The table lists 16 crystals with the rock-salt structure with their volume per atom, density and maximum zone-centre phonon frequency without LO shift. All values were calculated with PBEsol in the unnamed code.

\begin{tabular}{lrrr}
\hline
crystal & volume per atom (Å³) & density (g/cm³) & max. phonon at Γ, no LO shift (cm⁻¹) \\
\hline
GdS & 21.1 & 7.462 & 281.96 \\
ThTe & 30.4 & 9.838 & 160.00 \\
MgS & 17.4 & 2.691 & 242.91 \\
NaCl & 22.0 & 2.208 & 166.53 \\
ZrB & 14.4 & 5.896 & 447.23 \\
TaB & 11.9 & 13.427 & 601.64 \\
SnSe & 26.3 & 6.247 & 38.05 \\
TlCl & 31.8 & 6.271 & 76.43 \\
NaF & 12.4 & 2.812 & 239.80 \\
KF & 18.7 & 2.583 & 179.87 \\
LaAs & 28.5 & 6.226 & 128.25 \\
GaAs & 18.6 & 6.443 & 127.31 \\
RbF & 22.1 & 3.931 & 146.91 \\
KCl & 30.4 & 2.034 & 138.31 \\
YS & 20.3 & 4.936 & 298.88 \\
ThS & 22.6 & 9.700 & 292.33 \\
\hline
\end{tabular}

TlCl has the largest volume per atom, with 31.8 Å³. TaB has the smallest, with 11.9 Å³. A larger volume per atom tends to go with a lower maximum zone-centre phonon frequency without LO shift. The rule does not hold for every pair. Against the trend, the maximum zone-centre phonon frequency without LO shift of ThS is higher than that of GaAs, at 292.33 cm⁻¹ against 127.31 cm⁻¹. This holds although the volume per atom of ThS is larger, at 22.6 Å³ against 18.6 Å³.